Point defects in crystals that contain titanium: gap between filled and empty levels and maximum atomic spin moment

The table lists the gap between filled and empty levels and maximum atomic spin moment of 9 point defects in crystals that contain titanium, calculated with HSE03 in VASP. The geometries were not optimised in these runs but taken from relaxations performed with PBE.

```
crystal,crystal structure,defect,gap between filled and empty levels (eV),max. spin moment of an atom (μB)
TiSi2O6,C2,16.7% P,1.7,0.37
TiZnCl2O2,–,"S-doped, sheet, cell of 24 atoms",1.9,0.55
Zr2HfTiO8,P-42m,12.5% N,2.5,0.56
BaTiO3,R3m,16.7% N,0.4,0.57
TiSiO4,Cmmm,"Ti vacancy, cell of 23 atoms",0.0,0.65
TiO2,Pbcn,25% Nb,0.0,0.70
SrTiO3,Cm,"25% V, +0.75% biaxial strain in the (11-20) plane",2.2,0.94
Ti2VGeO8,Cmm2,"Ge-on-Ti antisite (site 1 of 2), cell of 24 atoms",2.5,0.99
Ti3MnO8,P6_3mc,"O vacancy (site 2 of 4), cell of 23 atoms",0.7,3.67
```

The gap between filled and empty levels and the maximum atomic spin moment of these crystals do not appear to be related in any systematic way.